Formation energy, minimum optical phonon frequency and maximum zone-centre phonon frequency without LO shift computed for a set of crystals of space group P6/mmm

This table collects calculated formation energy, minimum optical phonon frequency and maximum zone-centre phonon frequency without LO shift for 10 crystals of space group P6/mmm, obtained with r2SCAN in VASP.

| crystal | formation energy (eV/atom) | min. optical phonon at Γ (cm⁻¹) | max. phonon at Γ, no LO shift (cm⁻¹) |
|---|---|---|---|
| WS3 | -0.0945 | -137 | 460.98 |
| PtPb | -0.0877 | -40 | 152.96 |
| CdN2 | 0.1335 | 39 | 2375.39 |
| LaHg2 | -0.5830 | 44 | 117.52 |
| YGa2 | -0.7871 | 53 | 278.64 |
| ThPd2H2 | -0.5615 | 60 | 1297.07 |
| ThAu2 | -0.7958 | 63 | 143.12 |
| YB2 | -0.6430 | 352 | 614.01 |
| HfBe2 | -0.1994 | 376 | 633.14 |
| ScB2 | -0.9008 | 418 | 758.62 |

In general, the minimum optical phonon frequency is lower where the formation energy is higher. HfBe2 has a higher formation energy than YGa2, -0.1994 eV/atom against -0.7871 eV/atom. Its minimum optical phonon frequency is nevertheless higher, 376 cm⁻¹ against 53 cm⁻¹. Of all entries, CdN2 has the highest formation energy (0.1335 eV/atom) and ScB2 the lowest formation energy (-0.9008 eV/atom).

Negative values in the phonon table denote imaginary frequencies. An imaginary frequency shows that the structure is not stable in this form.